# Calculated elastic constant C44, elastic constant C11 and volume per atom of crystals that contain nickel

Below are 6 crystals that contain nickel with their elastic constant C44, elastic constant C11 and volume per atom, as calculated in MACE with MACE-MPA-0. Calculations like these don't tell us whether all of these crystals can actually be made, and some of them exist only on paper.

<table>
<tr><th>crystal</th><th>structure</th><th>C44 (GPa)</th><th>C11 (GPa)</th><th>volume per atom (Å³)</th></tr>
<tr><td>AlNiCu2</td><td>F-43m</td><td>111</td><td>146.5</td><td>12.0</td></tr>
<tr><td>ZrNi3</td><td>Cu3Au type</td><td>98</td><td>279.4</td><td>13.3</td></tr>
<tr><td>CoNi3Ag4</td><td>R3m</td><td>36</td><td>215.8</td><td>14.6</td></tr>
<tr><td>Al6CoNiRu</td><td>P3m1</td><td>35</td><td>166.4</td><td>15.7</td></tr>
<tr><td>Mn2In8NiCu</td><td>P422</td><td>25</td><td>89.0</td><td>20.4</td></tr>
<tr><td>NdNiAuSi3</td><td>P-6m2</td><td>19</td><td>66.9</td><td>17.1</td></tr>
</table>

Mn2In8NiCu comes out with the largest volume per atom, at 20.4 Å³, while AlNiCu2 has the smallest volume per atom, at 12.0 Å³. On the whole, the volume per atom and the elastic constant C44 move in opposite directions: a larger volume per atom tends to come with a lower elastic constant C44. The trend breaks for Mn2In8NiCu and NdNiAuSi3. Mn2In8NiCu has a volume per atom of 20.4 Å³ and NdNiAuSi3 one of 17.1 Å³, yet the elastic constant C44 is 25 GPa for Mn2In8NiCu and 19 GPa for NdNiAuSi3, so higher for Mn2In8NiCu.